Collected below are the density and volume per atom of 9 crystals that contain nickel, obtained from PET-OMat-S calculations carried out with UPET. As for the mean atomic mass, it follows from the formula alone and is not a product of the calculations.

| crystal | mean atomic mass (u) | density (g/cm³) | volume per atom (Å³) |
|---|---|---|---|
| MnFeCo2Ni4 (Pmm2) | 57.93 | 8.7 | 11.11 |
| Mn2Fe3Ni4Pt3 (Pm) | 91.45 | 12.8 | 11.83 |
| CoNiSi2 (P2_1/m) | 43.45 | 6.0 | 11.96 |
| Ni2Pd (CdI2 type) | 74.60 | 9.9 | 12.49 |
| Al2NiCu (Cm) | 44.05 | 5.7 | 12.75 |
| Ni2Pd4Si3 (Amm2) | 69.70 | 8.7 | 13.32 |
| NiRu2Mo (P2/m) | 89.20 | 10.8 | 13.76 |
| NiPtGe2 (P2_1/c) | 99.76 | 10.9 | 15.26 |
| AlCd3Ni3As (Pmm2) | 76.90 | 7.9 | 16.22 |

The highest density in the table, 12.8 g/cm³, belongs to Mn2Fe3Ni4Pt3, whereas Al2NiCu has the lowest, 5.7 g/cm³. Broadly speaking, density and mean atomic mass move together: the crystals whose density is higher mostly show a higher mean atomic mass. Counter to this trend, the density of MnFeCo2Ni4 (8.7 g/cm³) is higher than that of AlCd3Ni3As (7.9 g/cm³), and yet the mean atomic mass of MnFeCo2Ni4 (57.93 u) is lower than that of AlCd3Ni3As (76.90 u). Heavier atoms would by themselves make AlCd3Ni3As denser than MnFeCo2Ni4. The volume per atom, however, is 16.22 Å³ for AlCd3Ni3As and only 11.11 Å³ for MnFeCo2Ni4, and because density is mass over volume per atom, the larger volume gives AlCd3Ni3As the lower density.

Some of the crystals considered here exist only on paper. The calculations say nothing about whether each can be made.